## Nitrogen-doped crystals compared by maximum gap near the Fermi level, maximum atomic spin moment and substitution energy

Using PBEsol in VASP, we computed the maximum gap near the Fermi level, maximum atomic spin moment and substitution energy of 9 nitrogen-doped crystals. The table summarizes what came out.

```
crystal    crystal structure                     defect  max. gap near the Fermi level (eV)  max. spin moment of an atom (μB)  substitution energy (eV)
In2PO5                   P-1  N-doped, cell of 32 atoms                                 1.1                              0.19                      4.36
TaNbO5                  P2/m  N-doped, cell of 28 atoms                                 1.3                              0.49                      4.90
TiO2                    Pbcn  N-doped, cell of 24 atoms                                 1.5                              0.49                      4.98
Mg3Zn2O5                R-3m  N-doped, cell of 40 atoms                                 2.1                              0.37                      5.02
HfTi3O8                 C222  N-doped, cell of 36 atoms                                 1.1                              0.47                      5.07
ZrHf2TiO8               C222  N-doped, cell of 48 atoms                                 1.7                              0.49                      5.33
ScAl3O6                   R3  N-doped, cell of 40 atoms                                 3.7                              0.51                      5.36
La5YO9                    Cm  N-doped, cell of 30 atoms                                 2.7                              0.48                      5.58
ZrTiO4                Pmc2_1  N-doped, cell of 24 atoms                                 2.3                              0.44                      5.59
```

The table shows a positive tendency between substitution energy and maximum gap near the Fermi level. A higher substitution energy mostly comes with a larger maximum gap near the Fermi level. When N-doped HfTi3O8 and N-doped TiO2 are compared, the tendency is reversed: N-doped HfTi3O8 has the higher substitution energy, 5.07 eV against 4.98 eV, yet its maximum gap near the Fermi level is smaller, 1.1 eV against 1.5 eV.

The pure elements serve as the source and sink for exchanged atoms, and all defects are neutral.